### Maximum shift of a host atom and outward shift of the neighbours for a set of point defects in crystals that contain oxygen

This table lists the maximum shift of a host atom and outward shift of the neighbours of 18 point defects in crystals that contain oxygen, which I calculated with MACE-MPA-0 in MACE 0.3.16.

| crystal | crystal structure | defect | max. shift of a host atom (Å) | mean outward shift of neighbours (Å) |
|---|---|---|---|---|
| Na2WO4 | spinel | Na-on-W antisite, cell of 56 atoms | 0.40 | 0.4 |
| WMoO6 | P4mm | O vacancy (next to 1 W), cell of 31 atoms | 0.38 | 0.4 |
| Zr3HfO8 | Pmm2 | Zr vacancy (site 2 of 2), cell of 23 atoms | 0.29 | 0.3 |
| BeO | wurtzite | Be vacancy, +2.4% biaxial strain in the (0001) plane, cell of 35 atoms | 0.21 | 0.2 |
| MgAlGaO4 | R3m | Ga vacancy, cell of 27 atoms | 1.12 | 0.2 |
| ZrTiPb2O6 | I4mm | O vacancy (next to 1 Zr), cell of 29 atoms | 0.20 | 0.2 |
| Ba2ScTaO6 | P4/mmm | O vacancy (next to 2 Sc), cell of 29 atoms | 0.20 | 0.1 |
| ZrHf3O8 | Pmm2 | O vacancy (site 6 of 6), cell of 23 atoms | 0.16 | 0.1 |
| InCuO2 | R-3m | Cu vacancy, cell of 27 atoms | 0.07 | 0.1 |
| Re3MoO12 | Im-3m | O vacancy (next to 1 Mo and 1 Re), cell of 31 atoms | 0.11 | 0.1 |
| Zn2CdO3 | P3m1 | Cd vacancy, cell of 23 atoms | 0.12 | 0.0 |
| LaNbO4 | I4_1/a | O vacancy, cell of 23 atoms | 0.19 | 0.0 |
| LiNbO3 | R3c | Nb-on-Li antisite, cell of 40 atoms | 0.17 | 0.0 |
| Mg2ZnCdO4 | Pm | O vacancy (next to 1 Cd, 1 Mg and 2 Zn), +0.8% biaxial strain in the (001) plane, cell of 31 atoms | 0.58 | -0.1 |
| KBrO3 | R3m | O vacancy, cell of 44 atoms | 0.34 | -0.2 |
| MgZn5O6 | P3m1 | O vacancy (site 2 of 6), cell of 35 atoms | 0.31 | -0.2 |
| HfGe2SnO8 | I-4 | O vacancy (2-fold site), cell of 23 atoms | 0.29 | -0.3 |
| CaTaO3 | cubic perovskite | O vacancy, cell of 39 atoms | 0.51 | -0.5 |

The maximum shift of a host atom is largest for the Ga vacancy in MgAlGaO4, at 1.12 Å, and smallest for the Cu vacancy in InCuO2, at 0.07 Å. In this table I see no clear relation between the outward shift of the neighbours and the maximum shift of a host atom. The mean maximum shift of a host atom comes to 0.67 Å over the 3 crystals that contain magnesium, and to 0.24 Å over all others.